# Crystals of two elements: densities of states near the Fermi level

Here we turn to 9 crystals of two elements. Their densities of states near the Fermi level, as calculated with rSCAN in GPAW, are listed in the table that follows. The crystal structures used here had been relaxed beforehand with PBEsol. The column for the mean atomic mass requires no calculation, as it is given by the formula of each crystal.

<table>
<tr><th>crystal</th><th>mean atomic mass (u)</th><th>DOS within 0.2 eV of the Fermi level (states/eV per atom)</th></tr>
<tr><td>Al4Cu (Immm)</td><td>34.29</td><td>0.379</td></tr>
<tr><td>ScP (rock salt)</td><td>37.97</td><td>0.107</td></tr>
<tr><td>NiP (Cmcm)</td><td>44.83</td><td>0.388</td></tr>
<tr><td>AlGa (Cm)</td><td>48.35</td><td>0.354</td></tr>
<tr><td>TiCo (CsCl type)</td><td>53.40</td><td>0.614</td></tr>
<tr><td>NbCo3 (Cu3Au type)</td><td>67.43</td><td>0.728</td></tr>
<tr><td>TaCo3 (Cu3Au type)</td><td>89.44</td><td>0.689</td></tr>
<tr><td>ScIn3 (Cu3Au type)</td><td>97.35</td><td>0.457</td></tr>
<tr><td>NiPt3 (Cu3Au type)</td><td>160.98</td><td>1.328</td></tr>
</table>

The density of states near the Fermi level is highest for NiPt3, where it reaches 1.328 states/eV per atom, and lowest for ScP, where it comes to 0.107 states/eV per atom. The table suggests that the density of states near the Fermi level generally follows the mean atomic mass: crystals whose mean atomic mass is higher mostly have a density of states near the Fermi level that is higher too. ScIn3 is one case that doesn't fit. Its mean atomic mass of 97.35 u is higher than the 67.43 u of NbCo3. Its density of states near the Fermi level of 0.457 states/eV per atom is lower than the 0.728 states/eV per atom of NbCo3.